### Table of effective hole mass and minimum direct gap for crystals of four elements

The table lists the effective hole mass and minimum direct gap of 8 crystals of four elements. All values were calculated with LDA+U in Quantum ESPRESSO 7.5. Before these calculations, the structures were relaxed with PBEsol.

```
crystal,structure,hole mass (mₑ),minimum direct gap (eV)
LiZnPO4,I-4,2.75,5.093
TiSnPb2O6,P4mm,0.67,2.362
ScGaCu2O4,P-3m1,2.82,2.354
ScZnInO4,R3m,0.73,2.016
ZrTiPb2O6,P4/mmm,0.44,2.013
GaInCu2O4,P-3m1,2.05,1.715
BaTi2SnO6,Pmm2,0.65,1.611
ZrTiSn2O6,P4/mmm,0.35,1.537
```

The minimum direct gap and the effective hole mass tend to rise together. A larger minimum direct gap usually comes with a larger effective hole mass. An exception: TiSnPb2O6 has a larger minimum direct gap than GaInCu2O4 (2.362 eV against 1.715 eV). Its effective hole mass is smaller all the same (0.67 mₑ against 2.05 mₑ). Compare TiSnPb2O6 and ScGaCu2O4. Minimum direct gap: 2.362 eV and 2.354 eV. Effective hole mass: 0.67 mₑ and 2.82 mₑ. Similar minimum direct gap, different effective hole mass.